# Band gap and ionisation energy computed for sheets that contain iodine

Below are calculated values of the band gap and ionisation energy for 8 sheets that contain iodine, obtained with LDA in CP2K 2026.2.

```
crystal          form  band gap (eV)  ionisation energy (eV)
GeSnPI   single layer          1.015                   5.418
MnI2         2 layers          0.941                   5.492
CrI3     single layer          1.152                   5.772
ZnHgI4   single layer          1.075                   6.061
SbI3     single layer          2.134                   6.298
CdI2         3 layers          2.180                   6.374
InI3     single layer          1.668                   6.379
BiI3     single layer          2.456                   6.590
```

There is a general tendency for the ionisation energy to be higher where the band gap is larger. GeSnPI and MnI2 run against this tendency. Although the band gap of GeSnPI is larger, 1.015 eV as against 0.941 eV, its ionisation energy (5.418 eV) is lower than that of MnI2 (5.492 eV).